## Selected crystals of three elements: calculated elastic constant C12 and linear thermal expansion coefficient at 300 K

This table contains calculated elastic constant C12 and linear thermal expansion coefficient at 300 K for 17 crystals of three elements. Method: PBEsol. Code: VASP.

| crystal | structure | C12 (GPa) | linear thermal expansion at 300 K (×10⁻⁶/K) |
|---|---|---|---|
| Ga2BP3 | P3m1 | 54 | 4.9 |
| ZrTi2C3 | I4/mmm | 147 | 5.9 |
| Cd3HgSe4 | P-43m | 46 | 3.5 |
| Sc2AlN3 | I4/mmm | 69 | 10.5 |
| TiGaCu2 | Heusler | 140 | 13.0 |
| TiPdGe | half-Heusler | 128 | 7.9 |
| YScN2 | R3m | 103 | 3.9 |
| Al2BSb3 | P3m1 | 36 | 5.0 |
| GaInN2 | I-42d | 130 | 3.9 |
| TiBeSi | P6_3/mmc | 71 | 7.6 |
| Al3InSb4 | R3m | 33 | 4.4 |
| NaLaO2 | R-3m | 66 | 19.2 |
| NiAsSe | P2_13 | 67 | 9.7 |
| InPS4 | I-4 | 5 | 15.2 |
| MgPb2S3 | P-3m1 | 42 | 17.6 |
| TiRu6W | P4/mmm | 231 | 7.8 |
| MgZnSe2 | R3m | 41 | 6.2 |

Of the crystals listed, NaLaO2 has the largest linear thermal expansion coefficient at 300 K (19.2 ×10⁻⁶/K) and Cd3HgSe4 the smallest (3.5 ×10⁻⁶/K). Within this set, the elastic constant C12 gives no useful indication of the linear thermal expansion coefficient at 300 K. Although NaLaO2 and NiAsSe nearly agree in elastic constant C12, at 66 GPa and 67 GPa, their values of linear thermal expansion coefficient at 300 K are distinct: 19.2 ×10⁻⁶/K and 9.7 ×10⁻⁶/K.